Below are 11 crystals that contain germanium. Their minimum optical phonon frequency and shear modulus were computed at the PBE level with CP2K 2026.2.

| crystal | structure | min. optical phonon at Γ (cm⁻¹) | shear modulus (GPa) |
|---|---|---|---|
| GePb2C | P3m1 | 32.5 | 19.5 |
| BaSrZn2Ge2 | P-6m2 | 62.2 | 29.0 |
| Sc3AlGe | Pm-3m | -34.3 | 37.0 |
| GeSnPb2 | R3m | 24.9 | 12.3 |
| HfNiGe2 | Pmc2_1 | 53.6 | 38.0 |
| Si7Ge | P-43m | 120.5 | 62.1 |
| NiPdGe2 | Pmn2_1 | 82.1 | 48.9 |
| HfTiCo4Ge4 | Cmmm | 54.4 | 65.3 |
| Pd2SiGe | P2_1/m | 90.2 | 49.6 |
| LuCo2SiGe | I4mm | 133.4 | 82.5 |
| GeSn2C | P3m1 | 51.0 | 34.5 |

Look at the column for the minimum optical phonon frequency. Its largest entry, 133.4 cm⁻¹, is that of LuCo2SiGe. Its smallest entry, -34.3 cm⁻¹, is that of Sc3AlGe. Compare any two crystals in the table. In most cases, the one with the higher shear modulus also has the higher minimum optical phonon frequency. An exception to the trend: Sc3AlGe has a higher shear modulus than GePb2C (37.0 GPa against 19.5 GPa), but a lower minimum optical phonon frequency (-34.3 cm⁻¹ against 32.5 cm⁻¹). Likewise, HfNiGe2 does not follow the tendency when set beside BaSrZn2Ge2. Its shear modulus of 38.0 GPa is higher than the 29.0 GPa of BaSrZn2Ge2. Its minimum optical phonon frequency of 53.6 cm⁻¹ is nevertheless lower than the 62.2 cm⁻¹ of BaSrZn2Ge2. Some crystals here contain silicon, namely 3 of them. Their minimum optical phonon frequency averages 114.7 cm⁻¹. The rest average 40.8 cm⁻¹.

Look at the signs of the phonon frequencies in the table. A negative value marks an imaginary frequency. Such a frequency tells us that this form of the structure is not stable.